Crystals of space group I4/mmm: mean nearest-neighbour distance, maximum zone-centre phonon frequency without LO shift and formation energy

The data cover 12 crystals of space group I4/mmm. Their mean nearest-neighbour distance, maximum zone-centre phonon frequency without LO shift and formation energy were computed in UPET 0.3.1 at the PET-OMAD-S level. Unlike the other columns, the mean atomic mass is fixed by the formula.

| crystal | mean nearest-neighbour distance (Å) | mean atomic mass (u) | max. phonon at Γ, no LO shift (cm⁻¹) | formation energy (eV/atom) |
|---|---|---|---|---|
| Bi4Sb | 3.323 | 191.5 | 75.21 | 0.0950 |
| In2CuSn2 | 2.993 | 106.1 | 121.10 | 0.0462 |
| NbW2 | 2.745 | 153.5 | 227.21 | −0.0408 |
| Ta2CuRu | 2.738 | 131.6 | 225.85 | −0.0836 |
| CuAuSn | 2.666 | 126.4 | 178.91 | −0.1247 |
| Ga5Te3S2 | 2.641 | 79.6 | 244.53 | −0.2702 |
| SrAg2Si2 | 2.629 | 71.9 | 410.45 | −0.3497 |
| Zr4P4C | 2.439 | 55.6 | 402.32 | −0.5680 |
| Nb2S5 | 2.320 | 49.4 | 498.82 | −0.4651 |
| Ti2WN3 | 2.102 | 53.6 | 598.74 | −1.3019 |
| YAl2GaN4 | 2.036 | 33.6 | 729.83 | −0.9398 |
| BaN2 | 1.709 | 55.1 | 1581.45 | −0.6535 |

Bi4Sb has the highest formation energy, with 0.0950 eV/atom. Ti2WN3 has the lowest, with −1.3019 eV/atom. The formation energy and the mean nearest-neighbour distance tend to rise together. Where the formation energy is higher, the mean nearest-neighbour distance is mostly larger too.

BaN2 and Ti2WN3 go against this tendency. BaN2 has the higher formation energy of the two (−0.6535 eV/atom against −1.3019 eV/atom). Yet its mean nearest-neighbour distance is smaller (1.709 Å against 2.102 Å). The 3 crystals that contain nitrogen have a mean formation energy of −0.9651 eV/atom. The other crystals have a mean of −0.1957 eV/atom.